For 7 crystals that contain iodine, the density, band gap and volume per atom were calculated with PW91 using VASP 6.6.1, and the results are gathered in the following table.

```
crystal	density (g/cm³)	band gap (eV)	volume per atom (Å³)
Na3LiI4 (P-43m)	2.85	3.9	42.504
Cs4PbI6 (R-3c)	4.17	3.4	54.373
CsSnI3 (cubic perovskite)	4.21	0.5	49.929
SrI2 (fluorite)	4.33	3.2	43.654
CsGeI2Br (Pmmm)	4.42	1.6	40.515
Cu2IN (C2)	5.47	0.0	20.352
CuI (zinc blende)	5.64	1.1	28.059
```

Broadly speaking, the density falls as the volume per atom rises in this set, so that crystals with a larger volume per atom mostly show a lower density. CsSnI3 runs against this tendency: its volume per atom of 49.929 Å³ is larger than that of Na3LiI4 (42.504 Å³), yet its density, 4.21 g/cm³, is higher than the 2.85 g/cm³ found for Na3LiI4. In CsSnI3, the atoms take up more room than in Na3LiI4, yet CsSnI3 is the denser of the two. The explanation lies in the mean atomic mass, which amounts to 126.5 u in CsSnI3 as against 72.9 u in Na3LiI4. Of all the crystals listed, CuI shows the highest density (5.64 g/cm³), while the lowest density belongs to Na3LiI4 (2.85 g/cm³). With PW91, band gaps generally come out smaller than in measurements.